For 14 crystals of space group Cm, the volume per atom and density given here were obtained from SevenNet-l3i5 calculations carried out with SevenNet.

| crystal | volume per atom (Å³) | density (g/cm³) |
|---|---|---|
| Si4Ge | 21.04 | 2.9 |
| CaMg2CdSe4 | 29.75 | 3.6 |
| AlGa2InP4 | 22.18 | 3.8 |
| Sc3AlGa2N6 | 12.53 | 4.3 |
| YSc2AlN4 | 11.84 | 4.6 |
| Al3Ga5N8 | 11.31 | 5.0 |
| MgZn2CdTe4 | 32.45 | 5.0 |
| HfTi3O8 | 12.37 | 5.0 |
| AlGaIn3Sb5 | 33.79 | 5.2 |
| Cr5Te5S3 | 22.76 | 5.6 |
| YSc2In2N5 | 12.86 | 6.2 |
| Ta3NbN4O4 | 13.84 | 7.6 |
| ZrHfPb2O6 | 14.96 | 8.7 |
| W3MoSi7Ge | 13.93 | 9.1 |

At one end of the range stands AlGaIn3Sb5, whose volume per atom of 33.79 Å³ is the largest in the table, and at the other end Al3Ga5N8, with 11.31 Å³. Across these entries, the volume per atom does not follow the density in any recognizable way. Density is the mean atomic mass divided by the volume per atom. With the mass in u and the volume in Å³, multiplying the quotient by 1.6605 gives the density in g/cm³. Among the 5 crystals that contain nitrogen, the volume per atom averages 12.48 Å³, whereas the others give a mean of 22.58 Å³.